### Results for films that contain chlorine: electron affinity, band gap and ionisation energy

The table lists the electron affinity, band gap and ionisation energy of 13 films that contain chlorine, calculated with PBE0@PBE in GPAW. The geometries come from an earlier relaxation with PBEsol.

```
crystal            crystal structure                     film  electron affinity (eV)  band gap (eV)  ionisation energy (eV)
Rb2LiRhCl6(10-10)              P-3m1                   17.9 Å                    2.66          4.132                    6.79
Hg2P3Cl(001)                    C2/c                   11.2 Å                    4.61          1.115                    5.73
KAgCl2(001)                        –   11 Å, K at the surface                    0.78          3.756                    4.53
BaCSNCl(010)                  P2_1/m                    6.9 Å                    0.78          5.693                    6.48
CsMgCl3(10-10)              P6_3/mmc                   12.5 Å                    0.48          7.157                    7.64
LiAgCl2(001)                       –  11 Å, Li at the surface                    2.55          4.284                    6.83
Ca2BrCl3(11-20)                P-6m2                    9.4 Å                    1.32          6.101                    7.43
Na2BrCl(110)                  P4/mmm                   11.5 Å                    1.28          6.616                    7.89
K2PtCl6(110)                   Fm-3m                    3.4 Å                    3.85          4.487                    8.33
Li4PCl(11-20)                   R-3m                    4.2 Å                    1.67          3.082                    4.75
Mg2PCl(11-20)                  P-6m2                    6.7 Å                    2.67          3.131                    5.80
ZnCl2(100)                    Pna2_1                    6.4 Å                    2.19          6.703                    8.89
KCl(001)                   rock salt                   12.4 Å                    0.64          7.027                    7.66
```

At the two ends of the range in ionisation energy stand ZnCl2(100), with 8.89 eV, and KAgCl2(001), with 4.53 eV. The band gap and the ionisation energy broadly increase together across the table. Compare CsMgCl3(10-10) and K2PtCl6(110). The band gap is larger for CsMgCl3(10-10) (7.157 eV) than for K2PtCl6(110) (4.487 eV), while the ionisation energy is lower for CsMgCl3(10-10) (7.64 eV) than for K2PtCl6(110) (8.33 eV). A further exception is KAgCl2(001), which has a larger band gap than Hg2P3Cl(001) (3.756 eV against 1.115 eV), yet its ionisation energy is lower: 4.53 eV against 5.73 eV. Averaged over the 3 crystals that contain phosphorus, the ionisation energy is 5.43 eV. The remaining crystals average 7.25 eV.